A survey of distance to the site's neighbours, change in volume per atom and density of states near the Fermi level in point defects in crystals that contain molybdenum

Listed below are 6 point defects in crystals that contain molybdenum together with their distance to the site's neighbours, change in volume per atom and density of states near the Fermi level, as calculated with HSEsol in the unnamed plane-wave code.

| crystal | crystal structure | defect | mean distance to neighbours (Å) | change in volume (%) | DOS within 0.4 eV of the Fermi level (states/eV per atom) |
|---|---|---|---|---|---|
| Al2WMo5 | P-4m2 | Mn-doped, cell of 32 atoms | 2.814 | -1.1 | 0.378 |
| Ir3Mo | P6_3/mmc | 16.7% Nb | 2.721 | 0.5 | 0.433 |
| V5Mo | P-3m1 | Hf-doped, cell of 36 atoms | 2.712 | 2.1 | 0.892 |
| MoN | WC type | V-doped, cell of 36 atoms | 2.097 | -0.9 | 0.425 |
| Nb2AlMo2C3 | P6_3/mmc | 25% W | 2.067 | 0.1 | 0.353 |
| Ga2Mo2C | P6_3/mmc | 25% V | 1.996 | -2.9 | 0.352 |

- Crystals with a higher density of states near the Fermi level mostly show a larger change in volume per atom too, even if a few do not follow this pattern.
- A counterexample is provided by Mn-doped Al2WMo5 and Nb2AlMo2C3 with 25% W. With a density of states near the Fermi level of 0.378 states/eV per atom, Mn-doped Al2WMo5 lies above Nb2AlMo2C3 with 25% W at 0.353 states/eV per atom, but its change in volume per atom, at -1.1 %, is smaller than the 0.1 % found for Nb2AlMo2C3 with 25% W.
- The density of states near the Fermi level spans a range from 0.352 states/eV per atom for Ga2Mo2C with 25% V to 0.892 states/eV per atom for Hf-doped V5Mo.